This table gives the work function and surface energy for 10 films that contain copper. The values come from calculations with PBEsol, done in VASP.

```
crystal,crystal structure,film,work function (eV),surface energy (J/m²)
ZrHfCu(100),I4mm,6.3 Å,3.9,2.15
Ni3Cu(111),Cu3Au type,6.0 Å,5.2,2.12
Al5Cu3Ru2(110),C2/m,15.9 Å,4.5,1.93
Cu3AgPt2(010),Amm2,7.4 Å,4.9,1.76
ScZrCu2(110),P4/mmm,9.0 Å,3.7,1.51
CuAu(110),P4/mmm,8.0 Å,5.0,1.42
Al3Cu(010),C2/m,4.2 Å,4.4,1.26
Cu2As(100),P4/nmm,5.6 Å,4.8,1.05
CuAuSn2(11-20),P-6m2,10.6 Å,4.4,0.85
CuSbS2(100),Pmn2_1,5.8 Å,4.3,0.33
```

For these crystals, the work function and the surface energy appear unrelated. The surface energy of ZrHfCu(100) is 2.15 J/m², the highest in the table. The surface energy of CuSbS2(100) is 0.33 J/m², the lowest.